### The densities of states near the Fermi level of crystals that contain palladium

The values in the table below are the densities of states near the Fermi level of 19 crystals that contain palladium, calculated with PBE using Quantum ESPRESSO 7.5. For the structures, I took the ones previously relaxed with PBEsol. The mean atomic mass follows from the formula of each crystal and is not one of the calculated results.

```
crystal             mean atomic mass (u)  DOS within 0.2 eV of the Fermi level (states/eV per atom)
NiPd3Si2Ge2 (Pm)                      72                                                      0.265
Zn3Pd3GeSn (Pm)                       88                                                      0.285
PdBi (rock salt)                     158                                                      0.504
PdF2 (rutile)                         48                                                      0.774
PdGe (P2_13)                          90                                                      0.322
BaPd2As2 (I4/mmm)                    100                                                      0.437
La2Pd2Bi (P4/mbm)                    140                                                      0.671
CoPd5Si2Ge (Pm)                       80                                                      0.458
Mg3Pd2 (P-3m1)                        57                                                      0.377
ZrNi4Pd (F-43m)                       72                                                      1.049
InCuAgPd3 (P3m1)                     101                                                      0.359
Fe2Pd3Pt3 (P4mm)                     127                                                      0.956
ZrTiPdSi3 (Amm2)                      55                                                      0.695
Co2Pd2IrSi5 (P4mm)                    66                                                      0.577
LiAg3Pd2H4 (Amm2)                     55                                                      0.146
YAlPd (P-62m)                         74                                                      0.699
Pd2SiGe (P4mm)                        78                                                      0.252
La2Pd2Pb (P4/mbm)                    140                                                      0.645
PdW2B2 (Immm)                         99                                                      0.311
```

Sorting the table by density of states near the Fermi level does not bring the mean atomic mass into any recognisable order.